This table holds calculated band gap and formation energy for 17 crystals that contain rubidium. The method is PBE, and the program is CP2K. The mean atomic mass is read off the formula. It is not an output of the calculations.

| crystal | structure | band gap (eV) | formation energy (eV/atom) | mean atomic mass (u) |
|---|---|---|---|---|
| RbLiTa2O6 | R3m | 2.8 | -2.66 | 55.03 |
| Rb2TaNbO6 | P4/mmm | 1.4 | -2.51 | 54.08 |
| Rb2Al2SO3 | R-3m | 3.1 | -2.20 | 38.12 |
| RbK2ScCl6 | Fm-3m | 4.1 | -2.09 | 42.13 |
| Rb4Br3Cl | Pm-3m | 4.3 | -1.88 | 77.13 |
| Rb2CO3 | P6_3/mcm | 3.6 | -1.65 | 38.49 |
| RbLaTi2S6 | P4/mmm | 0.0 | -1.48 | 51.25 |
| Rb3NbO8 | I-42m | 2.8 | -1.39 | 39.78 |
| Rb4SnO4 | P-1 | 2.1 | -1.38 | 58.29 |
| Rb3KNi2O4 | Amm2 | 1.1 | -1.16 | 47.69 |
| Rb3PtO2 | P4_2/mnm | 0.0 | -0.90 | 80.58 |
| Rb5LiS6 | Amm2 | 1.4 | -0.86 | 52.22 |
| RbNbN2 | R-3m | 0.8 | -0.56 | 51.60 |
| RbIO4 | I4_1/a | 2.7 | -0.52 | 46.06 |
| RbLi2Au3 | P-3m1 | 0.0 | -0.35 | 115.04 |
| Rb2Ge2H5Br | P4/mmm | 0.0 | -0.05 | 40.11 |
| CsRb | P4/mmm | 0.0 | -0.01 | 109.19 |

The formation energy ranges from -2.66 eV/atom for RbLiTa2O6 up to -0.01 eV/atom for CsRb. Crystals with a higher formation energy mostly have a smaller band gap. RbLaTi2S6 and RbIO4 are one counterexample. The formation energy of RbIO4 (-0.52 eV/atom) is higher than that of RbLaTi2S6 (-1.48 eV/atom), but the band gap of RbIO4 (2.7 eV) is larger than that of RbLaTi2S6 (0.0 eV).